Table of mean nearest-neighbour distance, density and band gap for crystals that contain gallium

The table lists the mean nearest-neighbour distance, density and band gap of 10 crystals that contain gallium, which we calculate with LAK in VASP 6.6.1. Unlike the other columns, the mean atomic mass follows directly from the formula.

| crystal | structure | mean nearest-neighbour distance (Å) | mean atomic mass (u) | density (g/cm³) | band gap (eV) |
|---|---|---|---|---|---|
| GaCo | CsCl type | 2.50 | 64 | 8.9 | 0.00 |
| GaNi5As | P4/mmm | 2.41 | 63 | 8.3 | 0.00 |
| Ba2TaGaO6 | Fm-3m | 2.19 | 62 | 7.6 | 4.55 |
| Li2GaAu | F-43m | 2.71 | 70 | 7.6 | 0.00 |
| GaAs | R-3m | 2.49 | 72 | 4.9 | 0.79 |
| Ga2PN | P-4m2 | 2.13 | 46 | 4.8 | 0.29 |
| Cs2Ga2SO3 | R-3m | 2.32 | 61 | 4.5 | 2.96 |
| ScGaN2 | P3m1 | 2.01 | 36 | 4.4 | 2.71 |
| AlGaIn2P4 | P3m1 | 2.45 | 56 | 3.9 | 1.46 |
| Al3Ga2InP6 | P31m | 2.40 | 43 | 3.3 | 2.24 |

The mean nearest-neighbour distance tends to fall as the band gap rises: where the band gap is larger, the mean nearest-neighbour distance is mostly smaller. The tendency does not hold for Al3Ga2InP6 and Ga2PN. Although Al3Ga2InP6 has the larger band gap of the two, 2.24 eV against 0.29 eV, its mean nearest-neighbour distance of 2.40 Å is larger than the 2.13 Å of Ga2PN. The tendency fails for Ba2TaGaO6 and ScGaN2 too. Here Ba2TaGaO6 reaches the larger band gap (4.55 eV against 2.71 eV), and yet the mean nearest-neighbour distance of Ba2TaGaO6 is larger than that of ScGaN2, at 2.19 Å compared with 2.01 Å.